**Volume per atom and density across crystals that contain sulfur**

Using UPET at the PET-MAD-S 1.6 level, we have calculated the volume per atom and density of 11 crystals that contain sulfur, and the table below sets them side by side. Unlike the other columns, the mean atomic mass is not calculated but simply read off from the formula.

```
crystal	volume per atom (Å³)	density (g/cm³)	mean atomic mass (u)
Al2GaInS6 (R3)	18.675	3.831	43
ZnCd3S4 (P-43m)	23.767	4.636	66
Cd3Hg3TeSe2S3 (P31m)	28.462	6.421	110
Mg2ZnHgS4 (Pm)	22.665	4.055	55
NaS (P-62m)	22.252	2.054	28
Zn3Be2Te3S2 (Cm)	22.594	4.859	66
ZnHgS2 (Pmn2_1)	22.593	6.065	83
Zn2TeS (P6_3mc)	23.950	5.034	73
Na2PS3 (C2/m)	22.631	2.117	29
HfS2 (I4_1/amd)	23.479	5.720	81
PbS (zinc blende)	36.048	5.511	120
```

In most cases, a crystal with a higher mean atomic mass also has a larger volume per atom, though this should be read as a tendency rather than a strict rule. Looking closely, ZnHgS2 and ZnCd3S4 do not fit the pattern. The mean atomic mass is 83 u for ZnHgS2 and 66 u for ZnCd3S4, while the volume per atom is 22.593 Å³ for ZnHgS2 and 23.767 Å³ for ZnCd3S4, so the volume per atom of ZnHgS2 is smaller. In the table, PbS has the largest volume per atom and Al2GaInS6 the smallest, with values of 36.048 Å³ and 18.675 Å³ respectively.